## Crystals of two elements: volume per atom and density

For 18 crystals of two elements I calculated the volume per atom and density with PBE, running the calculations in VASP. The table lists the results.

```
crystal  structure  volume per atom (Å³)  density (g/cm³)
BeB           Cmcm                   7.4             2.24
BC          I4_122                   8.6             2.21
Ni2Cu        P-6m2                  11.2             8.92
GaNi     CsCl type                  12.4             8.57
ScF6        P6/mmm                  12.9             2.92
HfB         P4/mmm                  13.4            11.76
W3B          Fm-3m                  14.2            16.44
MoP           Cmmm                  14.6             7.23
GaMo          Pmma                  15.3             8.98
VGe3         Fm-3m                  17.0             6.55
Mo3P4        P-43m                  17.4             5.61
ZnSe     rock salt                  19.4             6.18
Si3Se2        R-3m                  20.0             4.02
Ta2Br     I4_1/amd                  21.1            11.61
BaIr2       P6/mmm                  26.4            10.95
La2Ta       P6/mmm                  28.1             9.03
GaSb         I-43m                  39.0             4.08
Ba2Sr     I4_1/amd                  61.9             3.24
```

The volume per atom ranges from 7.4 Å³ for BeB up to 61.9 Å³ for Ba2Sr. Across this table, the volume per atom shows no clear dependence on the density. To get the density in g/cm³, I divide the mean atomic mass in u by the volume per atom in Å³ and multiply by 1.6605.

As is usual for PBE, the volumes are slightly larger than measured and the densities correspondingly slightly lower.